## Results for effective electron mass, band gap, density and mean nearest-neighbour distance of crystals that contain vanadium

Below, 11 crystals that contain vanadium are listed together with their effective electron mass, band gap, density and mean nearest-neighbour distance, which were obtained from PBEsol calculations in VASP.

```json
[
  {"crystal": "VAlO4 (P6_3mc)", "electron mass (mₑ)": 2.857, "band gap (eV)": 3.4, "density (g/cm³)": 1.86, "mean nearest-neighbour distance (Å)": 1.709},
  {"crystal": "VBO4 (I-4)", "electron mass (mₑ)": 2.637, "band gap (eV)": 2.9, "density (g/cm³)": 2.31, "mean nearest-neighbour distance (Å)": 1.501},
  {"crystal": "NbVO5 (P2/m)", "electron mass (mₑ)": 1.283, "band gap (eV)": 1.0, "density (g/cm³)": 3.42, "mean nearest-neighbour distance (Å)": 1.774},
  {"crystal": "V2O5 (C2/m)", "electron mass (mₑ)": 1.950, "band gap (eV)": 1.5, "density (g/cm³)": 3.45, "mean nearest-neighbour distance (Å)": 1.696},
  {"crystal": "VCrO4 (Cmcm)", "electron mass (mₑ)": 0.962, "band gap (eV)": 0.4, "density (g/cm³)": 4.06, "mean nearest-neighbour distance (Å)": 1.751},
  {"crystal": "V2Zn2O7 (C2/m)", "electron mass (mₑ)": 1.346, "band gap (eV)": 1.9, "density (g/cm³)": 4.33, "mean nearest-neighbour distance (Å)": 1.770},
  {"crystal": "VSiO4 (I4_1md)", "electron mass (mₑ)": 1.733, "band gap (eV)": 0.3, "density (g/cm³)": 4.52, "mean nearest-neighbour distance (Å)": 1.780},
  {"crystal": "VGaO4 (P2/c)", "electron mass (mₑ)": 1.505, "band gap (eV)": 1.5, "density (g/cm³)": 5.30, "mean nearest-neighbour distance (Å)": 1.812},
  {"crystal": "Sr2VInO6 (Fm-3m)", "electron mass (mₑ)": 2.076, "band gap (eV)": 1.7, "density (g/cm³)": 5.78, "mean nearest-neighbour distance (Å)": 2.079},
  {"crystal": "VPb2Se2ClO8 (P2_1)", "electron mass (mₑ)": 2.073, "band gap (eV)": 1.3, "density (g/cm³)": 6.02, "mean nearest-neighbour distance (Å)": 1.909},
  {"crystal": "V4Co4Si3Ge (P-43m)", "electron mass (mₑ)": 0.351, "band gap (eV)": 0.5, "density (g/cm³)": 6.35, "mean nearest-neighbour distance (Å)": 2.322}
]
```

For VAlO4 an effective electron mass of 2.857 mₑ was obtained, the largest in the set, and for V4Co4Si3Ge one of 0.351 mₑ, the smallest. Where the effective electron mass is larger, the band gap is mostly larger too. An exception is found in VPb2Se2ClO8 and V2Zn2O7: the effective electron mass of VPb2Se2ClO8 is larger (2.073 mₑ against 1.346 mₑ), yet its band gap is smaller (1.3 eV against 1.9 eV).